# Crystals of space group P3m1 that contain phosphorus: density and volume per atom

Calculated values (PBE, VASP 6.6.1) of the density and volume per atom for 21 crystals of space group P3m1 that contain phosphorus follow. The mean atomic mass column follows directly from each formula.

| crystal | density (g/cm³) | volume per atom (Å³) | mean atomic mass (u) |
|---|---|---|---|
| In2BiP | 5.9 | 32.9 | 117.40 |
| RbP3Te2 | 4.2 | 28.3 | 72.27 |
| Ga4Sb3P | 5.1 | 27.7 | 84.39 |
| BiP | 7.8 | 25.6 | 119.98 |
| Ga2SbP | 4.8 | 25.3 | 73.05 |
| GaIn2P3 | 4.4 | 24.6 | 65.38 |
| Ga3SbP2 | 4.6 | 23.8 | 65.48 |
| Al4BSbP2 | 2.9 | 21.4 | 37.81 |
| Al5GaP6 | 2.6 | 20.9 | 32.54 |
| AlGa2P3 | 3.4 | 20.9 | 43.23 |
| Ga3P | 4.8 | 20.8 | 60.04 |
| Al5BP6 | 2.4 | 19.4 | 27.63 |
| MoSiP3 | 3.8 | 19.2 | 43.39 |
| Al3BP4 | 2.4 | 18.6 | 26.96 |
| Ga4P3N | 4.3 | 18.6 | 48.23 |
| P | 3.0 | 17.1 | 30.97 |
| AlB2P3 | 2.7 | 14.5 | 23.59 |
| Ga4PN3 | 5.3 | 13.8 | 43.99 |
| AlB3P4 | 2.8 | 13.7 | 22.91 |
| B2P3 | 3.0 | 12.6 | 22.91 |
| B5P | 2.4 | 9.9 | 14.17 |

As a rule, a higher density goes with a higher mean atomic mass, though not in every case. An exception: Ga4PN3, with density 5.3 g/cm³, has a mean atomic mass of 43.99 u, while RbP3Te2, with density 4.2 g/cm³, has 72.27 u. So Ga4PN3 has the higher density, but its mean atomic mass is lower. More room per atom (28.3 Å³ for RbP3Te2, 13.8 Å³ for Ga4PN3) makes RbP3Te2 the less dense of the two, even though its atoms are heavier.